## Exercise: outward shift of the neighbours and maximum shift of a host atom for a set of arsenic vacancies

For this exercise we take 16 arsenic vacancies and tabulate their outward shift of the neighbours and maximum shift of a host atom. Every value was calculated with r2SCAN, using VASP.

\begin{tabular}{lrrrr}
\hline
crystal & crystal structure & defect & mean outward shift of neighbours (Å) & max. shift of a host atom (Å) \\
\hline
BeSnAs2 & I-42d & As vacancy, cell of 31 atoms & 0.482 & 0.48 \\
OsAs2 & Pnnm & As vacancy, cell of 23 atoms & 0.167 & 0.28 \\
BeSiAs2 & I-42d & As vacancy, cell of 31 atoms & 0.065 & 0.39 \\
ZnGeAs2 & I-42d & As vacancy, cell of 31 atoms & 0.040 & 0.41 \\
Ag3As & P6\_3/mmc & As vacancy, cell of 23 atoms & -0.049 & 0.06 \\
AlGaAsN & P3m1 & As vacancy (next to 3 Al and 1 Ga), cell of 31 atoms & -0.082 & 0.59 \\
AlIn7Sb2As6 & Pm & As vacancy (site 6 of 6), cell of 31 atoms & -0.113 & 0.65 \\
AlIn2As3 & P3m1 & As vacancy (next to 3 Al and 1 In), cell of 23 atoms & -0.122 & 0.86 \\
MgSiAs2O8 & Amm2 & As vacancy (site 1 of 2), cell of 23 atoms & -0.125 & 0.70 \\
AlGa2AsP2 & P3m1 & As vacancy, cell of 23 atoms & -0.151 & 0.28 \\
BaZnAsF & P4/nmm & As vacancy, cell of 31 atoms & -0.157 & 0.16 \\
AlAs & zinc blende & As vacancy, cell of 53 atoms & -0.176 & 0.18 \\
Al6SbAs5 & P3m1 & As vacancy (site 2 of 5), cell of 47 atoms & -0.178 & 0.43 \\
Al7As6P & R3m & As vacancy (site 4 of 6), cell of 41 atoms & -0.244 & 0.31 \\
Al3In3SbAs5 & P3m1 & As vacancy (site 3 of 5), cell of 35 atoms & -0.302 & 0.40 \\
In5Sb3As2 & R3m & As vacancy (site 1 of 2), cell of 29 atoms & -0.308 & 0.96 \\
\hline
\end{tabular}

The largest maximum shift of a host atom in the table belongs to the As vacancy in In5Sb3As2, at 0.96 Å, and the smallest to the As vacancy in Ag3As, at 0.06 Å. In this table there is no clear relation between the maximum shift of a host atom and the outward shift of the neighbours. Splitting the table, the mean maximum shift of a host atom is 0.72 Å for the 4 crystals that contain indium and 0.36 Å for the remaining ones.